## Calculated minimum direct gap and effective electron mass of single layers

For 12 single layers, the minimum direct gap and effective electron mass were calculated with PBEsol, using FLEUR, and the results are collected in the following table. Prior to these calculations, all structures were relaxed with r2SCAN.

| crystal | minimum direct gap (eV) | electron mass (mₑ) |
|---|---|---|
| GaInS2 | 1.946 | 0.2 |
| GaN | 2.575 | 0.2 |
| BaIn2Te4 | 0.765 | 0.3 |
| ScGeBiS4 | 1.328 | 0.3 |
| CdBr2 | 3.232 | 0.4 |
| MgI2 | 4.003 | 0.4 |
| Al2TeSe | 1.871 | 0.4 |
| CdI2 | 2.622 | 0.5 |
| AlN | 3.723 | 0.5 |
| CdF2 | 3.842 | 0.5 |
| BN | 4.647 | 0.9 |
| AlCl3 | 5.557 | 1.3 |

Within this set, the largest minimum direct gap belongs to AlCl3 (5.557 eV), while the smallest minimum direct gap is found for BaIn2Te4 (0.765 eV). The minimum direct gap and the effective electron mass rise together in most cases, though not in every pair of crystals. MgI2 departs from this tendency. Its minimum direct gap is larger than that of CdI2 (4.003 eV against 2.622 eV), yet its effective electron mass is smaller (0.4 mₑ against 0.5 mₑ).